This table collects the minimum direct gaps of 8 crystals that contain sodium. The values come from PBE0@PBE calculations carried out in GPAW. Relaxation of the structures was done separately, with PBE, before the present calculations. Unlike the other columns, the mean atomic mass requires no calculation, only the formula.

<table>
<tr><th>crystal</th><th>mean atomic mass (u)</th><th>minimum direct gap (eV)</th></tr>
<tr><td>Na2CO3 (C2/m)</td><td>18</td><td>6.49</td></tr>
<tr><td>Na2SO4 (Fddd)</td><td>20</td><td>7.60</td></tr>
<tr><td>NaLiBrCl (R3m)</td><td>36</td><td>6.38</td></tr>
<tr><td>Na4AgCl5 (Immm)</td><td>38</td><td>5.38</td></tr>
<tr><td>Na2BrCl (R-3m)</td><td>40</td><td>6.09</td></tr>
<tr><td>NaAuC2N2 (R-3)</td><td>45</td><td>3.28</td></tr>
<tr><td>Na2HgO2 (I4/mmm)</td><td>56</td><td>4.06</td></tr>
<tr><td>Na3LiI4 (P-43m)</td><td>73</td><td>5.50</td></tr>
</table>

No crystal in the table exceeds the minimum direct gap of Na2SO4, which is 7.60 eV. None falls below that of NaAuC2N2, which is 3.28 eV. Where the mean atomic mass is higher, the minimum direct gap is mostly smaller. An exception is Na3LiI4. With a higher mean atomic mass than NaAuC2N2 (73 u and 45 u), it has the larger minimum direct gap (5.50 eV and 3.28 eV).